## A data brief on crystals that contain gallium: longitudinal speed of sound and formation energy

For 9 crystals that contain gallium, the longitudinal speed of sound and formation energy were calculated with LDA, using CP2K 2026.2, and are listed in the table.

| crystal | longitudinal speed of sound (km/s) | formation energy (eV/atom) |
|---|---|---|
| ScGaIn2O6 (R3) | 6.78 | −2.383 |
| GaAlN2 (R-3m) | 9.24 | −0.985 |
| Ga2CuPS2 (I-4m2) | 5.83 | −0.616 |
| Al3Ga2InP6 (P31m) | 6.53 | −0.488 |
| Ga7AsP6 (R3m) | 6.02 | −0.409 |
| Ga3AsP2 (P3m1) | 5.75 | −0.386 |
| GaN (rock salt) | 7.85 | −0.355 |
| AlGaCuAgTe4 (I-4) | 3.86 | −0.260 |
| Ga3Sb2P (Imm2) | 4.68 | −0.208 |

As a rule, the longitudinal speed of sound is lower where the formation energy is higher, though the trend is not strict. Compare GaN with Ga2CuPS2: the formation energy is −0.355 eV/atom for GaN and −0.616 eV/atom for Ga2CuPS2, so GaN has the higher formation energy. Its longitudinal speed of sound, however, is higher, 7.85 km/s against 5.83 km/s. The highest formation energy in the table belongs to Ga3Sb2P, at −0.208 eV/atom, and the lowest to ScGaIn2O6, at −2.383 eV/atom.

Not all of these crystals have necessarily been made. Calculations like these cannot tell, and some exist only on paper.